The following table covers 10 crystals that contain selenium. It shows their calculated shear modulus, Poisson's ratio and mean nearest-neighbour distance, obtained with LDA in CP2K.

```
crystal,structure,shear modulus (GPa),Poisson's ratio,mean nearest-neighbour distance (Å)
Bi3SbSe6,R3m,29,0.2447,2.8686
GeSnTeSe,R3m,31,0.2256,2.8233
Ca5SeS4,C2/m,44,0.2198,2.7958
In4TeSe2S,P3m1,15,0.2842,2.6481
TiSnSe4,P3m1,19,0.2797,2.6056
MnSe,NiAs type,39,0.2495,2.5855
ZnCdTeSe,P3m1,20,0.3360,2.5194
CuAgHgSnSe4,I-4,19,0.3667,2.4502
Ga4TeSeS2,P3m1,21,0.2450,2.4113
Zn2Hg2SeS3,P3m1,22,0.3543,2.3844
```

The highest Poisson's ratio in this set belongs to CuAgHgSnSe4, and the lowest Poisson's ratio belongs to Ca5SeS4. Their values are 0.3667 and 0.2198. Compare the columns for Poisson's ratio and shear modulus. Where the Poisson's ratio is higher, the shear modulus is mostly lower. Not every pair fits. Compare Zn2Hg2SeS3 (Poisson's ratio 0.3543, shear modulus 22 GPa) with TiSnSe4 (Poisson's ratio 0.2797, shear modulus 19 GPa). The Poisson's ratio is higher for Zn2Hg2SeS3, and yet the shear modulus is higher. A further exception comes from MnSe and Bi3SbSe6. Here MnSe has a higher Poisson's ratio of 0.2495, while Bi3SbSe6 has 0.2447. Even so, the shear modulus of MnSe is higher: 39 GPa against 29 GPa. MnSe and Ga4TeSeS2 have nearly the same Poisson's ratio, 0.2495 and 0.2450. Their values of shear modulus, however, differ clearly: 39 GPa against 21 GPa. These results come from calculations alone. They do not show that all of the crystals can be made, and some have only ever existed on paper.